Films with (311) faces: calculated density of states near the Fermi level, surface energy and work function

The table below lists the density of states near the Fermi level, surface energy and work function of 7 films with (311) faces, all of which were calculated with PBE in VASP.

\begin{tabular}{lrrrrr}
\hline
crystal & crystal structure & film & DOS within 0.2 eV of the Fermi level (states/eV per atom) & surface energy (J/m²) & work function (eV) \\
\hline
Au(311) & fcc & 12.5 Å & 0.303 & 0.86 & 5.03 \\
Be2B(311) & antifluorite & 11.0 Å & 0.315 & 3.03 & 4.85 \\
NiAs2(311) & fluorite & 8.8 Å & 0.519 & 0.79 & 4.54 \\
W(311) & bcc & 3.8 Å & 0.901 & 3.53 & 4.04 \\
Ru(311) & fcc & 4.6 Å & 1.455 & 2.87 & 4.66 \\
Ni(311) & fcc & 9.5 Å & 1.713 & 2.27 & 4.67 \\
V(311) & bcc & 5.0 Å & 1.775 & 2.75 & 3.77 \\
\hline
\end{tabular}

On the whole, the work function is smaller where the density of states near the Fermi level is higher, even if not every pair of crystals follows this pattern. One pair that departs from this trend is Ni(311) and NiAs2(311). Although the density of states near the Fermi level of Ni(311) is higher (1.713 states/eV per atom compared with 0.519 states/eV per atom), its work function of 4.67 eV is larger than the 4.54 eV found for NiAs2(311). At the upper end of the work function values stands Au(311) with 5.03 eV, and at the lower end stands V(311) with 3.77 eV.